Calculated electron affinity, minimum direct gap and ionisation energy for sheets that contain zirconium

The table below lists the electron affinity, minimum direct gap and ionisation energy of 6 sheets that contain zirconium, all calculated with optB88-vdW in SIESTA.

| crystal | form | electron affinity (eV) | minimum direct gap (eV) | ionisation energy (eV) |
|---|---|---|---|---|
| ZrSnN2Cl2 | single layer | 6.2 | 1.4 | 7.325 |
| ZrHfS4 | 2 layers | 5.4 | 1.1 | 6.449 |
| ZrHfSe2S2 | single layer | 5.3 | 0.8 | 6.056 |
| Zr2HfSe6 | single layer | 5.3 | 1.2 | 5.969 |
| ZrSe2 | single layer | 5.3 | 1.1 | 5.854 |
| ZrHfP2ICl | single layer | 4.6 | 1.2 | 5.810 |

Compare the ionisation energy with the electron affinity: where one is higher, the other is usually larger too. Averaged over the 3 crystals that contain selenium, the ionisation energy is 5.960 eV. For the remaining crystals the average is 6.528 eV.